### Films with (001) faces: electron affinity, minimum direct gap and surface energy

Set: 15 films with (001) faces. Quantities: electron affinity, minimum direct gap and surface energy. Source: r2SCAN calculations in the unnamed plane-wave code.

```
crystal	crystal structure	film	electron affinity (eV)	minimum direct gap (eV)	surface energy (J/m²)
TaInSe2S2(001)	P2_1/c	9.5 Å	4.66	0.75	0.082
HfGeO4(001)	I4_1/a	5.3 Å	3.61	4.42	1.149
AgCl(001)	rock salt	11.1 Å	4.13	2.73	0.227
Pb2TeSe(001)	C2/m	21.8 Å	3.45	0.78	0.333
ThGeO4(001)	I4_1/a	8.6 Å	2.52	4.52	1.077
Mg2ZnO3(001)	Immm	9.1 Å	2.55	1.90	2.334
TaGaO4(001)	P2/c	9.9 Å	3.81	3.43	1.578
TiO2(001)	I4_1/amd	14.3 Å	4.68	2.14	1.286
MgNb2S4(001)	Pnnm	8.4 Å	4.18	0.16	1.590
PbSeO3(001)	P2_1/m	12.8 Å	2.09	3.86	0.176
CdO(001)	P4_2/mnm	3.6 Å	4.55	1.66	0.962
BaMoO4(001)	I4_1/a	6.3 Å	2.55	4.43	0.418
LuGaO3(001)	C2/m	11.9 Å	4.41	2.24	1.759
Li2O(001)	Pnma	8.7 Å	0.87	3.03	0.699
PbSe(001)	rock salt	15.6 Å	3.59	1.04	0.245
```

Sorting by electron affinity does not sort the surface energy in any clear way. The electron affinity hardly separates ThGeO4(001) (2.52 eV) from Mg2ZnO3(001) (2.55 eV). The surface energy does, at 1.077 J/m² and 2.334 J/m². The surface energy spans from 0.082 J/m² for TaInSe2S2(001) to 2.334 J/m² for Mg2ZnO3(001).